For this comparison I took 10 crystals of space group P-4m2 that contain nitrogen and calculated their band gaps with PBEsol, using Quantum ESPRESSO. Before these calculations, I had relaxed the crystal structures with PBE. Unlike the other values, the mean atomic mass comes straight from the chemical formula.

\begin{tabular}{lrr}
\hline
crystal & band gap (eV) & mean atomic mass (u) \\
\hline
AlInAs2N4 & 0.00 & 43 \\
Mn3IrN & 0.00 & 74 \\
GaSbN2 & 0.00 & 55 \\
YGaN2 & 0.33 & 47 \\
B2PN & 0.36 & 17 \\
Al2GaInN4 & 1.55 & 37 \\
AlInB2N4 & 1.66 & 27 \\
ScGaN2 & 1.77 & 36 \\
ScAlN2 & 2.07 & 25 \\
GaAlN2 & 2.60 & 31 \\
\hline
\end{tabular}

The band gap and the mean atomic mass largely move against each other: the larger the one, the lower the other, as a rule. The rule does not hold for ScGaN2 compared with B2PN. Its band gap is larger (1.77 eV versus 0.36 eV), but its mean atomic mass is higher (36 u versus 17 u).